Below are calculated density and band gap for 16 crystals of space group I-42d. Method: rev-vdW-DF2, program: CP2K.

| crystal | density (g/cm³) | band gap (eV) |
|---|---|---|
| GeSnP2 | 4.467 | 0.00 |
| InBN2 | 6.479 | 1.75 |
| MgSiP2 | 2.260 | 1.41 |
| CuBS2 | 4.051 | 1.72 |
| CO2 | 3.153 | 7.77 |
| ZnSnAs2 | 5.236 | 0.00 |
| GaAuS2 | 6.357 | 0.00 |
| GeO2 | 3.621 | 3.47 |
| LiAlS2 | 2.056 | 3.59 |
| AlCuS2 | 3.445 | 1.55 |
| LiGaSe2 | 4.093 | 1.87 |
| GaCuS2 | 4.289 | 0.45 |
| ZnSnP2 | 4.360 | 0.60 |
| LiGaS2 | 2.888 | 2.75 |
| GaAuTe2 | 6.936 | 0.00 |
| SnO2 | 3.841 | 2.21 |

The highest density belongs to GaAuTe2 (6.936 g/cm³), the lowest to LiAlS2 (2.056 g/cm³). There is a rough inverse trend. A larger band gap usually comes with a lower density. Compare InBN2 and GaCuS2: InBN2 has a band gap of 1.75 eV and GaCuS2 one of 0.45 eV, so InBN2 has the larger band gap. Its density is higher, though: 6.479 g/cm³ for InBN2, 4.289 g/cm³ for GaCuS2.